Table of shear modulus and Poisson's ratio for crystals that contain tin

For 16 crystals that contain tin, the table gives the shear modulus and Poisson's ratio as calculated with GFN1-xTB in tblite.

```
crystal     structure  shear modulus (GPa)  Poisson's ratio
Si9GeSn6          R3m                11.42           0.4098
Ge8Sn3C            Pm                20.19           0.3726
Si3GeSn4           Cm                20.20           0.3504
Si4GeSn3           P2                22.30           0.3545
Si2Ge3Sn3        Fmm2                25.22           0.3375
Si3Sn            Cmcm                30.82           0.3290
SiGe4Sn            C2                32.29           0.2440
Si5Ge8Sn3          Cm                32.35           0.3065
Si4Ge5Sn         Imm2                35.57           0.2950
Si8Ge3Sn           Cm                35.60           0.3029
Si5Ge2Sn2C         Cm                35.98           0.3207
Si7Sn           P-43m                39.72           0.2997
Ga4SnO8          C2/m                41.23           0.3305
Si11Sn             Cm                42.58           0.2795
Si6SnC             Pm                42.60           0.3090
Si3Ge2SnC2         Cm                55.89           0.2864
```

For Poisson's ratio, the values run between 0.2440 for SiGe4Sn and 0.4098 for Si9GeSn6. Most crystals that have a higher Poisson's ratio show a lower shear modulus. The tendency does not hold for Si6SnC and SiGe4Sn. With 0.3090 against 0.2440, Si6SnC has the higher Poisson's ratio, yet its shear modulus (42.60 GPa) is higher than that of SiGe4Sn (32.29 GPa).